### Crystals that contain titanium: density of states near the Fermi level, degree of spin polarisation near the Fermi level and maximum atomic spin moment

We calculate the density of states near the Fermi level, degree of spin polarisation near the Fermi level and maximum atomic spin moment of 6 crystals that contain titanium with optB88-vdW, running SIESTA, and collect the results in this table. The calculations start from structures already relaxed with r2SCAN. The formula alone fixes the mean atomic mass, so this column is not a calculated result.

```
crystal	DOS within 0.2 eV of the Fermi level (states/eV per atom)	degree of spin polarisation (%)	max. spin moment of an atom (μB)	mean atomic mass (u)
HfTiCrN3 (Imm2)	0.354	21.6	2.27	53.40
Y2TiAlO6 (P4/mmm)	0.355	40.4	0.40	34.87
TiMn2Ga5 (I4/mmm)	0.387	6.8	2.64	63.29
TiFeO3 (R3c)	0.535	100.0	3.58	30.34
TiIrO3 (R3c)	0.634	65.2	0.57	57.62
TiAlCu (Imma)	0.819	16.9	0.81	46.13
```

We see no clear link between the density of states near the Fermi level and the degree of spin polarisation near the Fermi level across this table. At 0.819 states/eV per atom, the density of states near the Fermi level of TiAlCu is the highest in the table. HfTiCrN3 sits at the other end with 0.354 states/eV per atom.